The following table contains calculated values: the lattice parameter a and shear modulus of 6 crystals of space group R32 that contain carbon, obtained with PBEsol in the unnamed code.

```
crystal   a (Å)  shear modulus (GPa)
MnFeC2O6  4.715                40.70
TaNb2C3   5.240               121.33
W3P2C     5.424               152.39
Ta3PC2    5.442               117.18
Ta3P2C    5.588               108.21
Nb3P2C    5.610                96.68
```

The lattice parameter a is largest for Nb3P2C, at 5.610 Å, and smallest for MnFeC2O6, at 4.715 Å. For this set, the shear modulus and the lattice parameter a appear to be unrelated.